The electron affinity, ionisation energy and minimum direct gap of 12 films with (11-20) faces were calculated with PBE, using VASP, and are collected in the table.

```
crystal             crystal structure             film  electron affinity (eV)  ionisation energy (eV)  minimum direct gap (eV)
ZnHgO2(11-20)                    P3m1            3.4 Å                    4.17                   6.048                    2.118
TiSiC2(11-20)                     R3m            6.4 Å                    3.48                   4.215                    0.855
Pb2TeS(11-20)                    R-3m            8.9 Å                    3.53                   4.756                    1.295
Sc2SeC(11-20)                    P3m1            3.8 Å                    3.73                   4.726                    1.137
LiTaO3(11-20)                     R3c           10.4 Å                    3.19                   6.645                    3.454
Zn2Cd2Te3Se(11-20)                R3m           11.1 Å                    4.05                   5.313                    1.263
TlBiS2(11-20)                    R-3m            4.2 Å                    3.01                   4.982                    2.118
La2Se2S(11-20)                  P-6m2            9.3 Å                    2.67                   3.930                    1.263
Cd4HgS5(11-20)                    R3m            8.4 Å                    4.50                   5.911                    1.415
CdTe(11-20)                  wurtzite           11.6 Å                    3.97                   5.373                    1.404
Ga2InSbAs2(11-20)                P3m1           10.7 Å                    4.11                   4.770                    0.659
SiC(11-20)                   wurtzite  6.2 Å, H-capped                    1.85                   5.284                    3.431
```

Among the entries, the largest minimum direct gap belongs to LiTaO3(11-20), at 3.454 eV, and the smallest to Ga2InSbAs2(11-20), at 0.659 eV. A larger minimum direct gap generally goes with a higher ionisation energy in this set. Comparing La2Se2S(11-20) with Ga2InSbAs2(11-20) gives a counterexample. The minimum direct gap of La2Se2S(11-20) (1.263 eV) exceeds that of Ga2InSbAs2(11-20) (0.659 eV), while the ionisation energy of La2Se2S(11-20) (3.930 eV) is lower than that of Ga2InSbAs2(11-20) (4.770 eV). LiTaO3(11-20) (3.454 eV) and SiC(11-20) (3.431 eV) are nearly matched in minimum direct gap. Their ionisation energy, by contrast, is 6.645 eV and 5.284 eV, respectively.